What follows is a table of 7 films with (110) faces. For each, the minimum direct gap, ionisation energy and electron affinity come from calculations with LDA, carried out in PySCF. The atomic positions and cell shapes come from an earlier relaxation with PBEsol, a different method from the one used for the values themselves.

```
crystal	crystal structure	film	minimum direct gap (eV)	ionisation energy (eV)	electron affinity (eV)
CsCl(110)	CsCl type	11.5 Å	4.32	5.52	1.20
CsI(110)	rock salt	10.8 Å	3.39	5.37	1.98
InAs(110)	zinc blende	4.3 Å	1.57	5.19	3.71
AgGaS2(110)	I-42d	4.0 Å	2.65	6.41	3.99
GaP(110)	zinc blende	7.7 Å	1.74	5.48	4.39
CdSe(110)	zinc blende	8.6 Å	1.31	5.80	4.50
PbTe(110)	rock salt	11.4 Å	0.39	4.73	4.55
```

No crystal here exceeds CsCl(110) in minimum direct gap, which reaches 4.32 eV, and none falls below PbTe(110), at 0.39 eV. As a rule of thumb, the minimum direct gap runs against the electron affinity here. A crystal whose electron affinity is larger mostly has a minimum direct gap that is smaller. The tendency does not hold everywhere. Compared with InAs(110), AgGaS2(110) has a larger electron affinity (3.99 eV against 3.71 eV) but a larger minimum direct gap (2.65 eV against 1.57 eV).